**Crystals that contain oxygen: calculated Grüneisen parameter and birefringence**

We consider 7 crystals that contain oxygen. Their Grüneisen parameter and birefringence were calculated at the PBEsol level with VASP 6.6.1 and are listed in the table.

| crystal | Grüneisen parameter at 300 K | birefringence, extraordinary less ordinary index |
|---|---|---|
| Lu2VPO8 (I-4m2) | 0.7 | 0.169 |
| ZrHfGe2O8 (I-4) | 1.0 | -0.063 |
| AlAgO2 (R-3m) | 1.3 | -0.172 |
| Li2O (antifluorite) | 1.4 | 0.000 |
| BaSr3O4 (Pm-3m) | 1.8 | 0.000 |
| ZrO2 (P4_2/nmc) | 2.0 | -0.126 |
| BaO2 (I4/mmm) | 2.9 | 0.078 |

The values of the birefringence span a range between AlAgO2, at -0.172, and Lu2VPO8, at 0.169. The data give no clear sign that the Grüneisen parameter depends on the birefringence.